Calculated change in volume per atom and distance to the site's neighbours of hafnium-doped crystals that contain antimony

The table lists the change in volume per atom and distance to the site's neighbours of 13 hafnium-doped crystals that contain antimony, calculated with PBEsol in VASP.

| crystal | crystal structure | defect | change in volume (%) | mean distance to neighbours (Å) |
|---|---|---|---|---|
| LaPd2Sb2 | P4/nmm | Hf-doped, cell of 30 atoms | -0.43 | 3.57 |
| LaSb | rock salt | Hf-doped, cell of 32 atoms | -2.16 | 3.02 |
| YSb | rock salt | Hf-doped, cell of 32 atoms | -1.34 | 2.95 |
| Lu4Sb3P | Pm-3m | Hf-doped, cell of 32 atoms | -1.11 | 2.88 |
| K2AgBiSb2 | P-4m2 | Hf-doped, cell of 24 atoms | -1.14 | 2.80 |
| InSb | zinc blende | Hf-doped, cell of 32 atoms | 0.20 | 2.79 |
| GaIn3Sb4 | P-43m | Hf-doped, cell of 32 atoms | 1.48 | 2.79 |
| GaIn2Sb3 | P3m1 | Hf-doped, cell of 24 atoms | 0.09 | 2.77 |
| Ga2InSb2As | I-4m2 | Hf-doped, cell of 30 atoms | 0.30 | 2.75 |
| Sb4Te3S3 | P1 | Hf-doped, cell of 30 atoms | 1.00 | 2.72 |
| LuNiSb | half-Heusler | Hf-doped, cell of 24 atoms | -1.06 | 2.58 |
| BaSb2O6 | P-31m | Hf-doped, cell of 27 atoms | 0.63 | 2.07 |
| Li2TaSbO6 | R3 | Hf-doped, cell of 40 atoms | 1.13 | 2.06 |

The distance to the site's neighbours is largest for Hf-doped LaPd2Sb2 and smallest for Hf-doped Li2TaSbO6. On the whole, the distance to the site's neighbours and the change in volume per atom move in opposite directions, with a larger distance to the site's neighbours mostly matching a smaller change in volume per atom. The tendency does not hold for Hf-doped GaIn3Sb4 and Hf-doped LuNiSb. Although Hf-doped GaIn3Sb4 has a larger distance to the site's neighbours, 2.79 Å compared with 2.58 Å, its change in volume per atom of 1.48 % is larger than the -1.06 % of Hf-doped LuNiSb. The distance to the site's neighbours is almost equal for Hf-doped K2AgBiSb2 (2.80 Å) and Hf-doped GaIn3Sb4 (2.79 Å), whereas the change in volume per atom is -1.14 % and 1.48 %, respectively.